# Calculated mean nearest-neighbour distance, density of states near the Fermi level, formation energy and density for crystals of space group Cm

The table lists the mean nearest-neighbour distance, density of states near the Fermi level, formation energy and density of 11 crystals of space group Cm, calculated with PBEsol in GPAW.

| crystal | mean nearest-neighbour distance (Å) | DOS within 0.2 eV of the Fermi level (states/eV per atom) | formation energy (eV/atom) | density (g/cm³) |
|---|---|---|---|---|
| ZnAl | 2.753 | 0.3 | 0.0236 | 5.01 |
| Ge3Sn5 | 2.624 | 0.1 | 0.0297 | 5.62 |
| TaW3Si5 | 2.542 | 0.4 | -0.3294 | 11.21 |
| AlGa | 2.835 | 0.4 | 0.0171 | 4.74 |
| CoNiPt2 | 2.568 | 1.2 | -0.0533 | 16.28 |
| TaW2MoP4 | 2.448 | 0.4 | -0.6870 | 10.97 |
| Si3Ge2PbC2 | 2.099 | 0.2 | 0.3382 | 5.35 |
| TaNb3Sb2As2 | 2.648 | 0.2 | -0.4248 | 9.38 |
| SiSn2C | 2.185 | 0.3 | 0.3436 | 5.96 |
| SiGe2C3 | 1.775 | 0.2 | 0.4754 | 4.36 |
| CoNiPbS4 | 2.242 | 0.5 | -0.2839 | 5.75 |

A higher formation energy tends to go with a lower density. Compare SiSn2C with AlGa: SiSn2C has the higher formation energy (0.3436 eV/atom versus 0.0171 eV/atom) but the higher density (5.96 g/cm³ versus 4.74 g/cm³). Of the crystals, 3 contain tantalum. Their mean density is 10.52 g/cm³, compared with 6.63 g/cm³ for the rest. Of all entries, CoNiPt2 reaches the highest density (16.28 g/cm³), while SiGe2C3 stays at the lowest (4.36 g/cm³).